## Calculated volume per atom, maximum zone-centre phonon frequency without LO shift and density for crystals that contain selenium

The table below lists the volume per atom, maximum zone-centre phonon frequency without LO shift and density of 17 crystals that contain selenium, all calculated with PET-OMat-S+D3(BJ) in UPET.

```
crystal             volume per atom (Å³)  max. phonon at Γ, no LO shift (cm⁻¹)  density (g/cm³)
H3SeC4 (P2_1/c)                   11.901                               3169.90              2.3
Al8Te2Se3S3 (Cm)                  24.831                                456.26              3.4
Mo4Te2Se3S3 (P3m1)                19.841                                442.97              6.8
SiSnSe2S2 (Pm)                    22.253                                424.30              4.6
Mo3TeSe4S (Cm)                    20.182                                398.38              7.0
GeSnSeS3 (P3m1)                   21.968                                369.83              4.6
Sn4Se3S5 (P3m1)                   23.829                                337.13              5.1
GeSnSe3S (P3m1)                   23.287                                326.44              5.5
HfSeS (P2/m)                      23.007                                313.65              7.0
Cd5SnSeS5 (Cm)                    25.890                                303.68              4.9
Ga3InSe4 (Cm)                     25.698                                284.89              5.2
Zn2GaAgSe4 (I-42m)                23.663                                248.49              5.5
GaIn5Te3Se3 (Cm)                  31.447                                238.94              5.6
ZrHfSnSe6 (P312)                  24.974                                236.24              6.4
ZrHfSe4 (I-4m2)                   25.240                                206.60              6.4
BiSbTeSe2 (R3m)                   29.151                                178.40              7.0
Bi6TeSe5 (P3m1)                   29.964                                166.49              8.2
```

A smaller volume per atom is usually found in the crystals with a higher maximum zone-centre phonon frequency without LO shift, although not in every case. Compare Al8Te2Se3S3 with GeSnSeS3. Although Al8Te2Se3S3 has a higher maximum zone-centre phonon frequency without LO shift (456.26 cm⁻¹ versus 369.83 cm⁻¹), its volume per atom is larger (24.831 Å³ versus 21.968 Å³). In the maximum zone-centre phonon frequency without LO shift column the two ends are H3SeC4 and Bi6TeSe5: H3SeC4 has the highest maximum zone-centre phonon frequency without LO shift with 3169.90 cm⁻¹, and Bi6TeSe5 the lowest maximum zone-centre phonon frequency without LO shift with 166.49 cm⁻¹.